Crystals of space group Pnma: density, minimum optical phonon frequency and minimum direct gap

For 8 crystals of space group Pnma, density, minimum optical phonon frequency and minimum direct gap were computed at the r2SCAN+D3(BJ) level with the unnamed plane-wave code, as listed below. The column of mean atomic mass was taken from the formulas, not computed.

\begin{tabular}{lrrrr}
\hline
crystal & density (g/cm³) & min. optical phonon at Γ (cm⁻¹) & minimum direct gap (eV) & mean atomic mass (u) \\
\hline
H9C14I & 1.9 & 19.56 & 2.744 & 13 \\
BiBrO & 7.7 & 36.25 & 3.317 & 102 \\
BiSeBr & 6.8 & 22.53 & 1.997 & 123 \\
Sb2Se3 & 5.8 & 17.65 & 1.151 & 96 \\
HgO & 11.1 & 36.29 & 1.968 & 108 \\
BiTeBr & 6.8 & 18.38 & 1.494 & 139 \\
CO & 1.1 & 42.67 & 6.249 & 14 \\
Sb2S3 & 4.6 & 23.88 & 1.623 & 68 \\
\hline
\end{tabular}

The minimum optical phonon frequency is highest for CO at 42.67 cm⁻¹ and lowest for Sb2Se3 at 17.65 cm⁻¹. As a rule, the entries with higher minimum optical phonon frequencies also show larger minimum direct gaps. Compare HgO with H9C14I: minimum optical phonon frequency 36.29 cm⁻¹ and 19.56 cm⁻¹, minimum direct gap 1.968 eV and 2.744 eV. Here the higher minimum optical phonon frequency comes with the smaller minimum direct gap.